**Data set on point defects in crystals that contain silicon: change in volume per atom, distance to the site's neighbours and density of states near the Fermi level**

This section reports the change in volume per atom, distance to the site's neighbours and density of states near the Fermi level of 9 point defects in crystals that contain silicon. The values were calculated with the unnamed plane-wave code, using PBEsol.

| crystal | crystal structure | defect | change in volume (%) | mean distance to neighbours (Å) | DOS within 0.4 eV of the Fermi level (states/eV per atom) |
|---|---|---|---|---|---|
| Zr6Co4Si5Ge | Cm | 16.7% Sc | 0.033 | 3.050 | 0.74 |
| Al7Si | P4/mmm | Hg-doped, cell of 64 atoms | 0.878 | 2.884 | 0.41 |
| NiSi | P2_13 | Bi-doped, cell of 32 atoms | 6.594 | 2.791 | 0.35 |
| WSiC2 | P3m1 | 11.1% Fe | -1.136 | 1.964 | 0.34 |
| CoNiSi2 | Pmn2_1 | 12.5% Sb, −1.5% biaxial strain in the (100) plane | 4.242 | 2.538 | 0.32 |
| Co2PdSi6 | P-3m1 | Mo-doped, cell of 36 atoms | 0.153 | 2.518 | 0.30 |
| Si2Ge3Pb | Imm2 | 16.7% As | 0.518 | 2.586 | 0.25 |
| TaSi2C3 | P3m1 | Cr-doped, cell of 48 atoms | -1.298 | 1.935 | 0.19 |
| Si3Ge5Pb2 | I-4m2 | 4% P | -0.269 | 2.520 | 0.15 |

The densities of states near the Fermi level roughly follow the distances to the site's neighbours, with the higher densities of states near the Fermi level found mostly among the crystals of larger distance to the site's neighbours. A counterexample is Si2Ge3Pb with 16.7% As, whose distance to the site's neighbours (2.586 Å) is larger than that of WSiC2 with 11.1% Fe (1.964 Å) but whose density of states near the Fermi level (0.25 states/eV per atom) is lower than the value for WSiC2 with 11.1% Fe (0.34 states/eV per atom). The lowest density of states near the Fermi level was calculated for Si3Ge5Pb2 with 4% P, 0.15 states/eV per atom, whereas Zr6Co4Si5Ge with 16.7% Sc reaches the highest density of states near the Fermi level in the set, 0.74 states/eV per atom. Averaged over the 3 crystals that contain cobalt, the density of states near the Fermi level is 0.45 states/eV per atom. For the remaining crystals the mean is 0.28 states/eV per atom.